In the table, 11 crystals of three elements appear with their Young's modulus, density and bulk modulus. Each value was calculated with r2SCAN in VASP 6.6.1.

\begin{tabular}{lrrrr}
\hline
crystal & structure & Young's modulus (GPa) & density (g/cm³) & bulk modulus (GPa) \\
\hline
KNaSe & half-Heusler & 20.33 & 2.407 & 20.71 \\
Ag3PSe4 & Pmn2\_1 & 34.54 & 5.718 & 42.53 \\
In2CdTe4 & I-4 & 35.58 & 5.557 & 25.37 \\
TiGe2O6 & C2 & 40.15 & 3.537 & 23.92 \\
Al4Sb3P & P-43m & 89.70 & 3.874 & 62.52 \\
Cd3SeS2 & P-3m1 & 95.62 & 6.263 & 78.83 \\
TiSF2 & P4/mmm & 141.78 & 2.789 & 104.70 \\
MgTiN2 & I-42d & 170.94 & 3.334 & 152.89 \\
MnGaCo2 & Heusler & 253.99 & 8.810 & 186.58 \\
Si2PbC3 & P6\_3mc & 298.43 & 6.496 & 169.15 \\
TiNbN2 & Pmm2 & 449.92 & 6.789 & 295.02 \\
\hline
\end{tabular}

The highest bulk modulus in the table belonged to TiNbN2, at 295.02 GPa, while KNaSe had the lowest bulk modulus, at 20.71 GPa. When the crystals were compared by bulk modulus and by Young's modulus, a higher bulk modulus was mostly matched by a higher Young's modulus. One exception was Ag3PSe4. Its bulk modulus of 42.53 GPa was higher than the 23.92 GPa of TiGe2O6, but its Young's modulus of 34.54 GPa was lower than the 40.15 GPa of TiGe2O6. The 3 crystals that contain selenium had a mean bulk modulus of 47.36 GPa, against 127.52 GPa for the rest.